# A table of crystals of space group Fm-3m and their mean nearest-neighbour distance and density of states near the Fermi level

VASP was used to compute the mean nearest-neighbour distance and density of states near the Fermi level of 9 crystals of space group Fm-3m with optB88-vdW. The table collects the results. Unlike the other values, the mean atomic mass is fixed by the formula alone.

| crystal | mean atomic mass (u) | mean nearest-neighbour distance (Å) | DOS within 0.2 eV of the Fermi level (states/eV per atom) |
|---|---|---|---|
| Ni3Sn | 74 | 2.57 | 0.71 |
| Y6Al2O | 67 | 2.58 | 0.85 |
| Y6Al2N | 67 | 2.58 | 0.74 |
| Y6Al2C | 67 | 2.61 | 0.67 |
| LaMg3 | 53 | 3.23 | 0.52 |
| YMg3 | 40 | 3.15 | 0.47 |
| SrMg3 | 40 | 3.31 | 0.70 |
| Sr2MnCoO6 | 39 | 2.07 | 0.76 |
| CaMg3 | 28 | 3.22 | 0.60 |

In most cases, the crystal with the larger mean nearest-neighbour distance has the lower density of states near the Fermi level. The tendency does not hold for SrMg3 and YMg3. With 3.31 Å against 3.15 Å, SrMg3 has the larger mean nearest-neighbour distance, but with 0.70 states/eV per atom against 0.47 states/eV per atom, its density of states near the Fermi level is higher. Split the table in two. The 4 crystals that contain magnesium average 0.57 states/eV per atom in density of states near the Fermi level, the rest 0.75 states/eV per atom.